Below are 8 crystals of space group P6_3mc. For each, the table gives maximum zone-centre phonon frequency without LO shift, band gap, volume per atom and minimum optical phonon frequency, calculated with r2SCAN+D3(BJ)-ATM in the unnamed plane-wave code.

| crystal | max. phonon at Γ, no LO shift (cm⁻¹) | band gap (eV) | volume per atom (Å³) | min. optical phonon at Γ (cm⁻¹) |
|---|---|---|---|---|
| WTeSe | 283.0 | 0.984 | 23.1 | 20.8 |
| InS | 295.2 | 1.262 | 26.6 | 13.2 |
| GaSe | 309.7 | 1.490 | 24.8 | 11.8 |
| GaS | 365.9 | 1.947 | 21.7 | 14.6 |
| MgS | 408.3 | 4.210 | 22.4 | 64.6 |
| CaInAsO | 569.4 | 1.336 | 21.0 | 51.3 |
| CaGaAsO | 646.5 | 2.098 | 18.6 | 59.6 |
| CaAlAsO | 801.9 | 2.534 | 18.3 | 80.3 |

Of all the crystals here, MgS has the largest band gap. Its value is 4.210 eV. The smallest band gap is that of WTeSe, 0.984 eV. As a rule, a larger band gap goes with a higher maximum zone-centre phonon frequency without LO shift. Some crystals may not follow it. Not every crystal fits. GaS has a larger band gap than CaInAsO (1.947 eV against 1.336 eV), but a lower maximum zone-centre phonon frequency without LO shift (365.9 cm⁻¹ against 569.4 cm⁻¹). Replace one element by the next one down its group: CaAlAsO 2.534 eV, CaGaAsO 2.098 eV, CaInAsO 1.336 eV. Each step lowers the band gap.